The table lists the density, minimum optical phonon frequency and maximum zone-centre phonon frequency without LO shift of 18 crystals that contain vanadium, all calculated with MACE-MPA-0 in MACE 0.3.16.

| crystal | structure | density (g/cm³) | min. optical phonon at Γ (cm⁻¹) | max. phonon at Γ, no LO shift (cm⁻¹) |
|---|---|---|---|---|
| ZrTaV2Si4 | Pmmm | 6.82 | -125.59 | 363 |
| Zr3HfV2N6 | P-3m1 | 7.83 | 49.73 | 421 |
| VCr2Sn | Ama2 | 7.65 | -32.40 | 234 |
| VWCN | P3m1 | 11.27 | 146.88 | 473 |
| CsV2P2 | I4/mmm | 4.40 | 87.66 | 348 |
| Ti3VO6 | R3 | 4.51 | 128.19 | 483 |
| NbV2CN2 | Pm | 6.20 | 49.19 | 619 |
| V6Zn2SeC | P4/mmm | 5.90 | -185.40 | 906 |
| V2Mo2Si5Ge3 | Amm2 | 6.55 | 105.52 | 387 |
| VWC2 | P-4m2 | 9.14 | 106.25 | 606 |
| V3Mn3Si2 | Pm | 6.52 | 152.06 | 340 |
| TaVC | P-3m1 | 10.80 | 78.66 | 557 |
| ScVIr6B | F-43m | 16.59 | 71.49 | 684 |
| ZrVW2N2 | Amm2 | 11.55 | -75.93 | 487 |
| NbVSe4 | Cmmm | 5.63 | 22.21 | 217 |
| VPd3 | Cu3Au type | 10.27 | 119.68 | 213 |
| VMnPN | Cc | 5.52 | 65.02 | 493 |
| HfVGe2O8 | C222 | 5.81 | 109.90 | 763 |

At the top of the range in density stands ScVIr6B with 16.59 g/cm³. At the bottom stands CsV2P2 with 4.40 g/cm³. Knowing the density of a crystal here tells little about its maximum zone-centre phonon frequency without LO shift. Averaged over the 3 crystals that contain tungsten, the density comes to 10.65 g/cm³, compared with 7.40 g/cm³ for the rest.

Negative values in this table denote imaginary phonon frequencies. Where one appears, the structure is not stable in this form.